Calculated ionisation energy, electron affinity and minimum direct gap of films that contain zinc

For 11 films that contain zinc I ran HSE06 calculations in VASP. The table shows the resulting ionisation energy, electron affinity and minimum direct gap. The crystal structures come from a prior PBE relaxation.

```
crystal          crystal structure                    film  ionisation energy (eV)  electron affinity (eV)  minimum direct gap (eV)
ZnBeO2(11-20)                 P3m1                   7.4 Å                     7.2                   3.020                      4.1
MgZn2O3(110)                Cmc2_1                   9.7 Å                     6.9                   3.394                      3.5
Zn3Te2S(100)                 I-4m2                   4.2 Å                     5.8                   3.030                      2.8
ZnCdTe2(11-20)                P3m1                   6.7 Å                     6.0                   3.299                      2.7
ZnAlInS4(11-20)                R3m                   7.9 Å                     6.5                   4.000                      2.5
Zn5TeSe2S2(100)              I-4m2                   8.1 Å                     5.8                   3.384                      2.5
ZnO(10-10)                wurtzite                  11.4 Å                     6.9                   4.499                      2.4
MgZnO2(11-20)                 R-3m                   7.6 Å                     5.7                   3.393                      2.3
ZnHgSeS(11-20)                 R3m                   8.3 Å                     6.4                   4.299                      2.1
MgZnCdO3(001)                    –  9 Å, Cd at the surface                     5.3                   3.829                      1.5
ZnSnSb2(110)                 I-42d                   9.0 Å                     4.9                   4.286                      1.1
```

The ionisation energy ranges from 4.9 eV for ZnSnSb2(110) up to 7.2 eV for ZnBeO2(11-20). As a rough trend, the entries with a larger minimum direct gap also have a higher ionisation energy. One case that doesn't fit is Zn3Te2S(100) compared with ZnO(10-10). The minimum direct gap of Zn3Te2S(100) is 2.8 eV and that of ZnO(10-10) is 2.4 eV, but the ionisation energy of Zn3Te2S(100) (5.8 eV) is lower than the 6.9 eV of ZnO(10-10).